Table of electron affinity, band gap and ionisation energy for films with (001) faces

The table lists the electron affinity, band gap and ionisation energy of 9 films with (001) faces, calculated with PBE0@PBE in GPAW 26.7.0. Before the property calculations, each structure was relaxed with PBEsol.

| crystal | crystal structure | film | electron affinity (eV) | band gap (eV) | ionisation energy (eV) |
|---|---|---|---|---|---|
| KCl(001) | rock salt | 6.2 Å | 0.7 | 7.0 | 7.668 |
| YNbO4(001) | P2/c | 5.3 Å | 2.0 | 6.8 | 8.841 |
| ZrHfO4(001) | P2_1 | 10.4 Å | 1.0 | 5.2 | 6.161 |
| Al4GeO8(001) | C2/m | 15.1 Å | 3.7 | 4.6 | 8.355 |
| SnF2(001) | P4_12_12 | 10.2 Å | 2.0 | 4.6 | 6.595 |
| SiO2(001) | P4_32_12 | 4.6 Å | 3.9 | 4.4 | 8.290 |
| Ba2PbO4(001) | I4/mmm | 13.3 Å | 2.1 | 3.4 | 5.506 |
| CsBSe3(001) | P2_1/c | 11.8 Å | 2.3 | 3.3 | 5.646 |
| Zn3SbP5(001) | – | 14 Å, Sb at the surface | 2.6 | 2.6 | 5.201 |

Of all entries, YNbO4(001) has the highest ionisation energy, at 8.841 eV, and Zn3SbP5(001) the lowest ionisation energy, at 5.201 eV. The band gap is usually larger where the ionisation energy is higher. The trend does not hold for SiO2(001) and ZrHfO4(001), among others: SiO2(001) has the higher ionisation energy of the two (8.290 eV against 6.161 eV) but a smaller band gap (4.4 eV against 5.2 eV).